**Table of formation energy and volume per atom for crystals of space group P3m1**

In the unnamed code, we ran PBE+D3(BJ) calculations on 9 crystals of space group P3m1. The table holds the resulting formation energy and volume per atom. The mean atomic mass in the table is not a result of the calculations. It follows directly from the chemical formula.

```
crystal         formation energy (eV/atom)  mean atomic mass (u)  volume per atom (Å³)
ZrSi2Te8C                           0.6933                 98.35                  53.9
In4TeSeS2                          -0.4594                 91.25                  29.1
Al3GaTe2Se2                        -0.4476                 70.48                  27.4
Cd2BrCl3                           -1.1722                 68.51                  26.0
Al5Ga3Te2Se3S3                     -0.5669                 58.27                  24.7
Nb2SeS3                            -1.0884                 60.16                  19.4
Al3B5P8                             0.0327                 23.92                  15.4
Al2AsN                             -0.4199                 35.72                  14.0
LiPO2                              -1.5103                 17.48                  11.9
```

Of all crystals in the table, ZrSi2Te8C has the largest volume per atom (53.9 Å³), and LiPO2 has the smallest volume per atom (11.9 Å³). In most cases, the crystals whose volume per atom is larger are also those whose mean atomic mass is higher. Al5Ga3Te2Se3S3 and Nb2SeS3 go against this tendency. The volume per atom is 24.7 Å³ for Al5Ga3Te2Se3S3 and 19.4 Å³ for Nb2SeS3, so it is larger for Al5Ga3Te2Se3S3, but the mean atomic mass of Al5Ga3Te2Se3S3 is lower: 58.27 u compared with 60.16 u. Averaged over the 4 crystals that contain tellurium, the volume per atom comes to 33.8 Å³. The other crystals average 17.3 Å³.